This table gives calculated values of the maximum shift of a host atom and density of states near the Fermi level for 9 point defects in crystals that contain iridium. All values come from PBEsol calculations run in the unnamed code.

| crystal | crystal structure | defect | max. shift of a host atom (Å) | DOS within 0.4 eV of the Fermi level (states/eV per atom) |
|---|---|---|---|---|
| SrCaIr3O8 | R3m | Ca-on-Ir antisite, cell of 26 atoms | 0.27 | 0.5 |
| Pt7Ir | Cmmm | Pt vacancy (site 2 of 3), cell of 31 atoms | 0.10 | 1.4 |
| Al6Cu5Ir | Pmmm | Cu vacancy (next to 8 Al), cell of 23 atoms | 0.09 | 0.2 |
| IrMo | R-3m | C interstitial, cell of 33 atoms | 0.12 | 0.8 |
| In2Ir | antifluorite | Ir interstitial, cell of 25 atoms | 0.08 | 0.4 |
| Cu6RhIr | P-6m2 | C interstitial, cell of 25 atoms | 0.13 | 0.6 |
| Co3Ir | P-6m2 | Co vacancy (next to 9 Co and 3 Ir), cell of 35 atoms | 0.04 | 1.2 |
| CoNiIrSi6 | Imm2 | Co interstitial, cell of 37 atoms | 0.12 | 0.2 |
| Ir | fcc | Ir interstitial, cell of 28 atoms | 0.37 | 0.9 |

For these crystals, knowing the maximum shift of a host atom tells you little about the density of states near the Fermi level.